**Volume per atom, density and band gap, crystals that contain oxygen**

The table lists volume per atom, density and band gap for 11 crystals that contain oxygen. All values are calculated with PBEsol in VASP 6.6.1.

| crystal | structure | volume per atom (Å³) | density (g/cm³) | band gap (eV) |
|---|---|---|---|---|
| TiGeO4 | P6_3mc | 22.634 | 2.3 | 4.358 |
| CrMoO6 | Pmm2 | 13.750 | 3.7 | 0.000 |
| ZrGe2S2O4 | P1 | 17.256 | 3.9 | 2.324 |
| LiAgO | Cmme | 14.365 | 5.0 | 0.951 |
| Y2Cu3BiO6 | C2/m | 15.653 | 6.0 | 2.296 |
| Hf2TiGeO8 | Cm | 12.911 | 6.5 | 3.078 |
| Zr2CO | P6_3/mmc | 12.547 | 7.0 | 0.000 |
| ZnCdRh4O8 | F-43m | 11.523 | 7.4 | 0.702 |
| Nb2WO6 | P4_2/mnm | 11.425 | 7.5 | 0.000 |
| CsLiTa2O6 | P4/mmm | 12.947 | 7.7 | 1.944 |
| Hf2TiN2O | I4/mmm | 10.781 | 11.5 | 0.000 |

On the whole, the larger the band gap, the larger the volume per atom. An exception is Hf2TiGeO8: its band gap is larger than that of LiAgO (3.078 eV against 0.951 eV), yet its volume per atom is smaller (12.911 Å³ against 14.365 Å³). The 3 crystals that contain germanium have a mean band gap of 3.253 eV, the others 0.737 eV.